# Calculated Fermi velocity and maximum atomic spin moment of crystals that contain sulfur

For this exercise I calculated the Fermi velocity and maximum atomic spin moment of 8 crystals that contain sulfur with r2SCAN, running VASP, and collected the results in the table below. Before these calculations, I relaxed the crystal structures with a different method, PBEsol.

```
crystal,mean Fermi velocity (×10⁵ m/s),max. spin moment of an atom (μB)
CdCoS2 (R3m),2.1,2.38
CrCdS2 (R3m),2.9,3.66
KVSO (Pmm2),3.0,1.88
MnHgSeS (R3m),3.4,3.04
CrCdTeS (P3m1),3.8,3.62
MnNiS2 (R-3m),4.0,4.05
Gd2SeS (R-3m),4.7,6.82
MnS (rock salt),6.1,4.28
```

- A higher Fermi velocity tends to come with a larger maximum atomic spin moment here, although the pattern is not strict.
- Among the exceptions I count MnHgSeS and CrCdS2. Here the crystal with the higher Fermi velocity, MnHgSeS (3.4 ×10⁵ m/s against 2.9 ×10⁵ m/s), has the smaller maximum atomic spin moment (3.04 μB against 3.66 μB).
- Averaged over the 3 crystals that contain cadmium, the Fermi velocity is 2.9 ×10⁵ m/s, against 4.2 ×10⁵ m/s for the rest.
- Of all entries, MnS has the highest Fermi velocity, at 6.1 ×10⁵ m/s, and CdCoS2 the lowest, at 2.1 ×10⁵ m/s.